# Sulfur-doped crystals compared by gap between filled and empty levels, change in volume per atom and substitution energy

For 15 sulfur-doped crystals, the gap between filled and empty levels, change in volume per atom and substitution energy were calculated with r2SCAN+D3(BJ)-ATM, using the unnamed plane-wave code, and the results are collected in the following table.

```
crystal     crystal structure                     defect  gap between filled and empty levels (eV)  change in volume (%)  substitution energy (eV)
ZrSiO4                 I4_1/a  S-doped, cell of 24 atoms                                       3.4                   5.0                     5.534
In3P2N                   P3m1  S-doped, cell of 24 atoms                                       0.0                   4.6                    −2.510
BiVO4                I4_1/amd  S-doped, cell of 36 atoms                                       2.6                   3.8                     3.132
Sr3Al2O6               I4/mmm  S-doped, cell of 44 atoms                                       2.0                   3.7                     4.687
AlAgO2                 Pna2_1  S-doped, cell of 32 atoms                                       0.9                   3.6                     2.648
KNbO3                    P4mm  S-doped, cell of 40 atoms                                       1.3                   3.3                     4.174
Ba2LaTaO6                 R-3  S-doped, cell of 30 atoms                                       3.3                   3.3                     2.657
Sr3V2O8                  R-3m  S-doped, cell of 52 atoms                                       3.4                   2.7                     3.113
Ca2Ta2O7                Fd-3m  S-doped, cell of 44 atoms                                       2.2                   2.7                     4.639
Ta2O5                    Cmmm  S-doped, cell of 42 atoms                                       2.1                   0.1                     3.984
Sb2TeSe2                  R3m  S-doped, cell of 35 atoms                                       0.6                  −0.5                    −0.048
Bi2Se3                   R-3m  S-doped, cell of 35 atoms                                       0.7                  −0.5                    −0.098
KMo3Se3                P6_3/m  S-doped, cell of 28 atoms                                       0.0                  −0.6                    −0.345
Ba2MgP2                  Ibam  S-doped, cell of 30 atoms                                       0.0                  −0.8                    −1.091
ZnCu2SiTe4              I-42m  S-doped, cell of 32 atoms                                       0.5                  −2.3                    −0.639
```

The substitution energy and the gap between filled and empty levels rise together in most cases, though not in every pair of crystals. S-doped Sr3Al2O6 departs from this trend. Its substitution energy is higher than that of S-doped Sr3V2O8 (4.687 eV against 3.113 eV), yet its gap between filled and empty levels is smaller (2.0 eV against 3.4 eV). Another such case is that of S-doped KNbO3 and S-doped Ba2LaTaO6. The substitution energy of S-doped KNbO3, 4.174 eV, is higher than that of S-doped Ba2LaTaO6, 2.657 eV, whereas the gap between filled and empty levels of S-doped KNbO3 (1.3 eV) is smaller than that of S-doped Ba2LaTaO6 (3.3 eV). A mean substitution energy of 3.841 eV is found for the 9 crystals that contain oxygen, as against −0.788 eV for the rest of the table. Within this set, the highest substitution energy belongs to S-doped ZrSiO4 (5.534 eV), while the lowest substitution energy is found for S-doped In3P2N (−2.510 eV). Defect energies are reported for neutral defects, with atoms exchanged against the pure elements.